**Computed mean nearest-neighbour distance and energy above the bulk of sheets that contain selenium**

This memo covers 10 sheets that contain selenium. For each one the table gives mean nearest-neighbour distance and energy above the bulk, as calculated with rev-vdW-DF2 in Quantum ESPRESSO.

```
crystal              form  mean nearest-neighbour distance (Å)  energy above the bulk (J/m²)
ZrSn2Se6     single layer                                 2.71                         0.292
SnSeS        single layer                                 2.65                         0.291
ZrSeS2           2 layers                                 2.41                         0.312
MoSe2        single layer                                 2.54                         0.355
HfSnTe2Se2   single layer                                 2.74                         0.288
Mo4Se5S3         2 layers                                 2.46                         0.363
Hf3Te2Se2S2  single layer                                 2.65                         0.246
Fe2AsPSe6    single layer                                 2.31                         0.342
W2Mo2Se3S5       2 layers                                 2.44                         0.400
SnSb2Te2Se2      2 layers                                 2.94                         0.458
```

Of all the crystals listed, SnSb2Te2Se2 has the highest energy above the bulk (0.458 J/m²) and Hf3Te2Se2S2 the lowest (0.246 J/m²). Knowing the energy above the bulk of a crystal here tells you little about its mean nearest-neighbour distance. Taking the 3 crystals that contain molybdenum as one group, their mean energy above the bulk is 0.373 J/m², while the rest of the table averages 0.318 J/m².